This table records the elastic constant C33, maximum zone-centre phonon frequency without LO shift and volume per atom obtained for 7 crystals of three elements. All values were calculated with PET-OMAD-S in UPET 0.3.1.

```
crystal   structure  C33 (GPa)  max. phonon at Γ, no LO shift (cm⁻¹)  volume per atom (Å³)
Si3Ge3N8         R3      444.1                                   894                10.436
ZrTaSi       P4/nmm      302.4                                   346                17.814
Ge2SnC        P-6m2      210.3                                   661                19.178
Ga3In5N8        P-4      190.5                                   632                13.842
BSbN2          P3m1      174.7                                   828                10.623
Pb3SeS2      I4/mmm      131.3                                   177                26.645
CdPbTe2        P3m1       42.9                                   143                39.674
```

A higher elastic constant C33 generally went together with a higher maximum zone-centre phonon frequency without LO shift. ZrTaSi was an exception when compared with BSbN2. Its elastic constant C33 was higher, 302.4 GPa against 174.7 GPa, and yet its maximum zone-centre phonon frequency without LO shift was lower, 346 cm⁻¹ against 828 cm⁻¹. The highest elastic constant C33 was found for Si3Ge3N8, at 444.1 GPa. The lowest elastic constant C33 belonged to CdPbTe2, at 42.9 GPa.